This table covers 18 crystals that contain tellurium. Their Young's modulus, longitudinal speed of sound and transverse speed of sound were calculated with MACE-MPA-0 using MACE.

| crystal | structure | Young's modulus (GPa) | longitudinal speed of sound (km/s) | transverse speed of sound (km/s) |
|---|---|---|---|---|
| Bi4TeSeO4 | C2/m | 73 | 3.616 | 1.70 |
| Ge3PbTeSe3 | P4/mmm | 69 | 3.716 | 2.08 |
| Ga2Cu2TeS3 | C2 | 68 | 4.474 | 2.32 |
| MnCrTe2 | Imm2 | 58 | 3.464 | 1.86 |
| Zn3PbTe4 | Pm-3m | 51 | 3.181 | 1.69 |
| ZnTeO4 | Pnma | 50 | 3.843 | 1.95 |
| MnPbTe2 | C2/m | 50 | 3.113 | 1.62 |
| MgZnCdTeSe2 | Cmc2_1 | 47 | 3.814 | 1.96 |
| Ni4CuAgTe8 | F-43m | 43 | 3.373 | 1.49 |
| Mg2ZnHgTe3Se | Aem2 | 39 | 3.386 | 1.72 |
| Hg3TeSeS | P3m1 | 37 | 2.796 | 1.37 |
| GaInCdTe4 | P222 | 33 | 2.859 | 1.54 |
| PtPbTeS | R3m | 27 | 2.673 | 0.99 |
| CdTe | NiAs type | 26 | 3.013 | 1.16 |
| GaTlTeSe | C2 | 21 | 1.988 | 1.15 |
| CdAu2GeTe4 | Amm2 | 20 | 2.595 | 1.03 |
| Ag6SbPTe6 | R3m | 17 | 2.376 | 0.99 |
| Na6Te5O | P31m | 15 | 2.798 | 1.27 |

The Young's modulus and the transverse speed of sound mostly rise together in this table. Against the trend, PtPbTeS combines a higher Young's modulus than Na6Te5O (27 GPa versus 15 GPa) with a lower transverse speed of sound (0.99 km/s versus 1.27 km/s). Between Na6Te5O, at 15 GPa, and Bi4TeSeO4, at 73 GPa, lie all other Young's moduli of the table.